Using SIESTA with revPBE, the densities of states near the Fermi level of 7 crystals of four elements were calculated, and they are listed in the following table. Before these calculations, the structures were relaxed with a different method, rev-vdW-DF2. The mean atomic mass in the table is not a calculated result but follows directly from the formula.

```
crystal       structure  DOS within 0.2 eV of the Fermi level (states/eV per atom)  mean atomic mass (u)
V2GeSnC2           P3m1                                                        0.8                  52.9
VReSe2S2          P-6m2                                                        0.5                  76.5
Si2GeSnC2          P3m1                                                        0.3                  45.3
GeSnPb2C2          P3m1                                                        0.2                 105.0
Cd2Si2As3Br3         Cm                                                        0.2                  74.5
Cd2Si2As3Cl3         Cm                                                        0.1                  61.2
VMoSe2S2          P-6m2                                                        0.1                  61.5
```

Taking the 3 crystals that contain vanadium separately, their mean density of states near the Fermi level is 0.5 states/eV per atom, compared with 0.2 states/eV per atom for the remaining crystals. For these crystals, knowing the density of states near the Fermi level says little about the mean atomic mass. The results say nothing about whether each crystal can be made. Some of them have been described only on paper.